Table: elastic constant C13, formation energy and mean nearest-neighbour distance of crystals of space group I-42d

Below are elastic constant C13, formation energy and mean nearest-neighbour distance of 11 crystals of space group I-42d. All values come from MACE-MPA-0 calculations run in MACE.

| crystal | C13 (GPa) | formation energy (eV/atom) | mean nearest-neighbour distance (Å) |
|---|---|---|---|
| LiGaSe2 | 28.01 | −0.93 | 2.481 |
| ZnSnSb2 | 39.25 | −0.06 | 2.708 |
| Ga2SiSe | 42.12 | −0.21 | 2.438 |
| AlAgS2 | 51.28 | −0.77 | 2.355 |
| LiBS2 | 63.54 | −0.82 | 2.066 |
| GaAgO2 | 77.54 | −1.31 | 2.010 |
| Si2SnC | 79.91 | 0.33 | 2.117 |
| Al2CO | 111.93 | −1.32 | 1.940 |
| BePbN2 | 123.14 | 0.05 | 1.898 |
| AgBO2 | 135.31 | −1.50 | 1.745 |
| B2SeC | 148.23 | 0.10 | 1.795 |

In most cases a higher elastic constant C13 comes with a smaller mean nearest-neighbour distance. ZnSnSb2 and LiGaSe2 run against this: ZnSnSb2 has the higher elastic constant C13 (39.25 GPa against 28.01 GPa), yet its mean nearest-neighbour distance is larger, 2.708 Å against 2.481 Å. The elastic constant C13 ranges from 28.01 GPa for LiGaSe2 to 148.23 GPa for B2SeC.